Calculated values of density and mean nearest-neighbour distance follow for 8 crystals of four elements. Method: PET-OMAD-S. Program: UPET. Mean atomic mass is not a calculated result. It follows from the formula.

| crystal | structure | density (g/cm³) | mean atomic mass (u) | mean nearest-neighbour distance (Å) |
|---|---|---|---|---|
| SrCaTi2O6 | I-42m | 4.7 | 31.9 | 2.06 |
| CaHfO2F2 | R3m | 6.6 | 48.1 | 2.14 |
| Nb2BiSbO10 | Pm | 5.7 | 48.3 | 1.95 |
| LaSc3Si4Ge4 | C222 | 4.9 | 56.4 | 2.55 |
| Ru2MoSi4Ge2 | Cm | 7.3 | 61.7 | 2.46 |
| ScAgSeS | R3m | 5.5 | 66.0 | 2.64 |
| GaInSbN | Pmc2_1 | 6.4 | 80.1 | 2.20 |
| Cu2AuPdSn2 | I4mm | 10.9 | 111.3 | 2.65 |

The mean atomic mass and the mean nearest-neighbour distance broadly rise together in this table. One exception: GaInSbN has a higher mean atomic mass than LaSc3Si4Ge4, 80.1 u against 56.4 u, but a smaller mean nearest-neighbour distance, 2.20 Å against 2.55 Å.